The values in this table were calculated, not taken from elsewhere: band gap, surface energy and work function for 10 films that contain arsenic, from PBE runs in VASP.

```
crystal	crystal structure	film	band gap (eV)	surface energy (J/m²)	work function (eV)
CoAsP(100)	P2_1	5.2 Å	0.0	0.927	4.695
GeAs(100)	I4mm	16.8 Å	0.0	0.538	4.784
Sr2LaTaAs4(100)	C2/m	21.4 Å	0.0	1.069	1.782
GaCo2As(001)	P2_1	14.2 Å	0.0	1.091	4.487
Ga3In2As3N2(100)	Imm2	3.9 Å	0.0	0.383	4.498
BaNiCuAs2(100)	I-4m2	6.3 Å	0.0	0.733	3.586
NbAs2(010)	C2/m	3.4 Å	0.0	1.137	5.019
BaCo2As2(101)	I4/mmm	7.6 Å	0.0	0.761	3.675
NbVAs4(010)	Cm	5.0 Å	0.0	1.472	4.293
MoAsP(010)	Cmc2_1	17.3 Å	0.0	0.951	4.739
```

I could not see any clear link between the work function and the surface energy in these results.